This table presents the volume per atom, elastic constant C12 and elastic constant C33 of 13 crystals of space group P4/nmm. The values were computed with PET-MAD-S 1.6 using UPET 0.3.1.

```
crystal,volume per atom (Å³),C12 (GPa),C33 (GPa)
RuWN,11.5,238,440.46
TiWN,12.0,239,237.64
SrRuN2,14.5,226,203.78
MgCuP,14.9,34,156.62
TaCu,15.0,193,285.22
NbCu,15.2,181,243.99
HfPdGe,18.3,74,229.91
ZrSiSe,18.8,64,96.36
CsLaMoO5,18.9,32,37.31
LiZrPb2,22.7,63,64.53
NaMgAs,22.7,5,74.95
InAgSe2,23.0,41,87.84
NaSiSn,26.1,44,53.91
```

Of all the entries, NaSiSn shows the largest volume per atom (26.1 Å³) and RuWN the smallest (11.5 Å³). A higher elastic constant C33 is usually accompanied by a smaller volume per atom in this table. Not every crystal fits. NbCu has a higher elastic constant C33 than SrRuN2 (243.99 GPa against 203.78 GPa), but a larger volume per atom (15.2 Å³ against 14.5 Å³).